I ran PBEsol calculations in VASP for 15 crystals of three elements and collected their effective electron mass and effective hole mass in the table below.

```
crystal            electron mass (mₑ)  hole mass (mₑ)
AlGa6As7 (R3m)                   0.03            0.09
Na2Zn3Te4 (P-43m)                0.09            0.24
Ga3InN4 (Pm)                     0.12            0.34
Na2Cd3S4 (P-43m)                 0.17            0.45
Al3GaS6 (R-3)                    0.23            0.69
Li6SbAs (Amm2)                   0.27            0.45
Y3InN4 (I4/mmm)                  0.27            0.32
Mg2GeO4 (spinel)                 0.33            0.89
SiGeO4 (Cmmm)                    0.34            1.25
PbIF (P4/nmm)                    0.35            0.85
CsK3Se6 (Cm)                     0.53            1.37
Mg3H2Cl4 (I4/mmm)                0.65            0.88
NaLi2O3 (Amm2)                   0.80            2.55
ScAlN2 (Pca2_1)                  0.82            0.55
LaNbO4 (Pmc2_1)                  1.94            1.28
```

Sorting by effective electron mass roughly sorts by effective hole mass too, since larger effective electron masses tend to come with larger effective hole masses. One pair that does not fit is ScAlN2 (effective electron mass 0.82 mₑ, effective hole mass 0.55 mₑ) and SiGeO4 (effective electron mass 0.34 mₑ, effective hole mass 1.25 mₑ). The effective electron mass of ScAlN2 is larger, and still its effective hole mass is smaller.

I see the same break in the pattern for Y3InN4 compared with Na2Cd3S4. Y3InN4 has a larger effective electron mass, 0.27 mₑ to 0.17 mₑ, while its effective hole mass (0.32 mₑ) is smaller than that of Na2Cd3S4 (0.45 mₑ). I split the table: the 4 crystals that contain oxygen average 0.85 mₑ in effective electron mass, the remaining ones 0.32 mₑ. I get the largest effective electron mass for LaNbO4, at 1.94 mₑ, and the smallest effective electron mass for AlGa6As7, at 0.03 mₑ.